Computed c-axis Drude plasma energy and lattice parameter a of crystals of space group I4/mmm that contain silicon

The c-axis Drude plasma energy and lattice parameter a shown in the table for 9 crystals of space group I4/mmm that contain silicon are not measured but computed, using PBEsol as implemented in the unnamed code.

| crystal | c-axis Drude plasma energy (eV) | a (Å) |
|---|---|---|
| VSi2 | 4.3 | 3.111 |
| NbSi2 | 4.7 | 3.255 |
| TaSi2 | 4.9 | 3.256 |
| LaRh2Si2 | 4.9 | 4.092 |
| YIr2Si2 | 5.5 | 4.037 |
| YSi2 | 5.5 | 3.987 |
| YRu2Si2 | 5.6 | 4.137 |
| YOs2Si2 | 5.7 | 4.123 |
| CaCu2Si2 | 6.6 | 4.007 |

Crystals with a larger lattice parameter a tend to have a higher c-axis Drude plasma energy as well, although this is a tendency rather than a strict rule. A counterexample is provided by LaRh2Si2, whose lattice parameter a of 4.092 Å is larger than the 3.987 Å of YSi2, while its c-axis Drude plasma energy (4.9 eV) is nevertheless lower than the 5.5 eV of YSi2. Along VSi2 4.3 eV, NbSi2 4.7 eV, TaSi2 4.9 eV, where only one element changes down its group, the c-axis Drude plasma energy increases from each crystal to the next.